Crystals that contain oxygen: calculated maximum atomic spin moments

Here we look at 12 crystals that contain oxygen. Their maximum atomic spin moments, as listed below, are results of calculations with r2SCAN, performed in VASP. It should be mentioned that the crystal structures were taken from an earlier relaxation with PBEsol. Only the mean atomic mass is not a calculated quantity here, as it follows from the formula.

| crystal | max. spin moment of an atom (μB) | mean atomic mass (u) |
|---|---|---|
| VBO3 (R-3c) | 1.892 | 22 |
| Al4CdCuO8 (F-43m) | 0.634 | 29 |
| Ti2NbVO8 (Cm) | 1.508 | 31 |
| KCrAs2O7 (C2) | 2.852 | 32 |
| TiNbO4 (Pnc2) | 0.510 | 34 |
| ZrMnO3 (R3c) | 4.496 | 39 |
| LiCr4BiO8 (I-4m2) | 2.816 | 39 |
| Fe2Sb2O7 (C2/m) | 3.837 | 42 |
| Fe2RuBiO6 (R3) | 3.892 | 52 |
| La2FeO4 (I4/mmm) | 3.239 | 57 |
| FeRuBi2O6 (R3) | 3.924 | 67 |
| Gd2TeO2 (I4/mmm) | 6.753 | 95 |

In most cases, a crystal whose maximum atomic spin moment is larger also has a mean atomic mass that is higher. The trend does not hold for ZrMnO3 and La2FeO4. Although the maximum atomic spin moment of ZrMnO3 is larger (4.496 μB compared with 3.239 μB), its mean atomic mass of 39 u is lower than the 57 u of La2FeO4. The maximum atomic spin moment ranges from 0.510 μB for TiNbO4 to 6.753 μB for Gd2TeO2.

These results do not settle whether each crystal can be made in practice. Some of the crystals considered here exist only on paper.